The following table holds results for 6 crystals that contain aluminium, namely their formation energy, Debye temperature, mean nearest-neighbour distance and elastic constant C12. These were computed with r2SCAN in VASP 6.6.1.

```
crystal            formation energy (eV/atom)  elastic Debye temperature (K)  mean nearest-neighbour distance (Å)  C12 (GPa)
GaAlSb2 (P3m1)                        -0.2303                          279.8                                 2.66       35.4
ZrAlCu2 (Heusler)                     -0.3933                          382.2                                 2.69      116.1
HfAl3 (I4/mmm)                        -0.4372                          490.4                                 2.81       94.4
Al4AsP3 (I-42m)                       -0.7161                          515.8                                 2.38       64.5
Ba2AlOsS6 (Fm-3m)                     -1.1477                          312.3                                 2.57       62.4
Sc3AlN4 (R-3m)                        -1.9709                          912.5                                 2.19      126.7
```

As a general tendency, the mean nearest-neighbour distance and the formation energy rise together: crystals whose mean nearest-neighbour distance is larger usually have a higher formation energy. One exception is HfAl3 compared with GaAlSb2: its mean nearest-neighbour distance is larger, 2.81 Å against 2.66 Å, but its formation energy of -0.4372 eV/atom is lower than the -0.2303 eV/atom of GaAlSb2. Looking at the formation energy column, GaAlSb2 comes out on top with -0.2303 eV/atom and Sc3AlN4 at the bottom with -1.9709 eV/atom.